The calculations used PET-OMAD-S+D3(BJ) as implemented in UPET. They were carried out for 6 point defects in crystals that contain oxygen. The table gives the resulting outward shift of the neighbours, defect formation energy and maximum shift of a host atom.

| crystal | crystal structure | defect | mean outward shift of neighbours (Å) | defect formation energy (eV) | max. shift of a host atom (Å) |
|---|---|---|---|---|---|
| PbTiO3 | P4mm | Pb vacancy, cell of 29 atoms | 0.2 | 4.72 | 0.5 |
| AlGa2InO6 | R3 | Ga-on-Al antisite, cell of 40 atoms | 0.1 | 2.86 | 0.1 |
| HfTiO4 | P-42_1m | Ti-on-Hf antisite, cell of 24 atoms | -0.1 | 1.49 | 0.1 |
| GeSnO4 | Cmmm | Ge-on-Sn antisite, cell of 24 atoms | -0.1 | 0.13 | 0.1 |
| Cu7AgO4 | P2/m | Cu vacancy (site 3 of 4), cell of 23 atoms | -0.2 | 0.23 | 0.2 |
| SiO2 | P1 | O vacancy (site 6 of 8), cell of 23 atoms | -0.2 | 1.07 | 0.3 |

The highest defect formation energy in the table belongs to the Pb vacancy in PbTiO3, with 4.72 eV. The lowest belongs to the Ge-on-Sn antisite in GeSnO4, with 0.13 eV. Where the defect formation energy is higher, the outward shift of the neighbours is mostly larger too. Compare the O vacancy in SiO2 with the Ge-on-Sn antisite in GeSnO4. The O vacancy in SiO2 has the higher defect formation energy of the two, 1.07 eV against 0.13 eV. Its outward shift of the neighbours is still smaller, -0.2 Å against -0.1 Å. This pair is an exception. The energies are for neutral defects. The pure elements serve as the source and sink of exchanged atoms.